For 10 crystals of space group I2_12_12_1 that contain phosphorus, the band gap, lattice parameter b and lattice parameter a were calculated with PBE, using VASP 6.6.1. The results are given in the table below. As a rule, the band gaps obtained with PBE are somewhat smaller than those found by measurement.

```
crystal       band gap (eV)   b (Å)  a (Å)
CdSnAsP                 0.0  6.1248   6.06
ZnPbAsP                 0.0  5.9191   5.89
Zn3Sn2PbAs5P            0.0  5.9684   5.97
AlGa3Sb2P2              0.2  5.8522   5.85
GaBP2                   0.9  5.1220   5.01
AlInAsP                 1.1  5.8419   5.84
AlGa3As2P2              1.1  5.6224   5.62
AlGaAsP                 1.3  5.6187   5.62
Al4AsP3                 1.5  5.5619   5.56
AlGaPN                  1.8  5.0385   5.00
```

In most cases, a larger lattice parameter b goes together with a larger lattice parameter a. Taking the 7 crystals that contain arsenic as one group, their mean lattice parameter a is 5.79 Å. The remaining crystals have a mean of 5.29 Å.